Calculations with PBE in VASP were carried out for 9 point defects in crystals that contain magnesium, and the resulting maximum shift of a host atom and gap between filled and empty levels are collected below.

```
crystal       crystal structure                                                                        defect  max. shift of a host atom (Å)  gap between filled and empty levels (eV)
Mg4ZrSi2SnN8                 P1                             Sn-on-Si antisite (site 2 of 2), cell of 32 atoms                           0.28                                     2.192
Mg2ZnCdO4                    Pm                     O vacancy (next to 1 Cd, 1 Mg and 2 Zn), cell of 31 atoms                           0.46                                     1.666
MgZnO2                     Amm2                                     O vacancy (site 6 of 6), cell of 23 atoms                           0.54                                     1.378
MgCO3                      R-3c                                             Li interstitial, cell of 41 atoms                           0.40                                     1.259
Mg2Sn3O8                 P6_3mc                                    O vacancy (next to 3 Sn), cell of 25 atoms                           0.08                                     1.080
Mg4SnPbO8                 F-43m                           O vacancy (next to 3 Mg and 1 Pb), cell of 27 atoms                           0.27                                     0.902
Mg2Cd2TeSe3                Pmm2                                           Cd-on-Te antisite, cell of 32 atoms                           0.85                                     0.636
MgZn2O3                    P3m1  Mg interstitial, +0.75% biaxial strain in the (0001) plane, cell of 25 atoms                           2.35                                     0.000
MgZnRh4O8                 F-43m                                                  Rh vacancy, cell of 27 atoms                           0.24                                     0.000
```

For the crystals listed, the gap between filled and empty levels shows no clear dependence on the maximum shift of a host atom. Among the 3 crystals that contain tin, the maximum shift of a host atom averages 0.21 Å, against 0.81 Å among the others. Values of the maximum shift of a host atom range from 0.08 Å for the O vacancy in Mg2Sn3O8 to 2.35 Å for the Mg interstitial in MgZn2O3.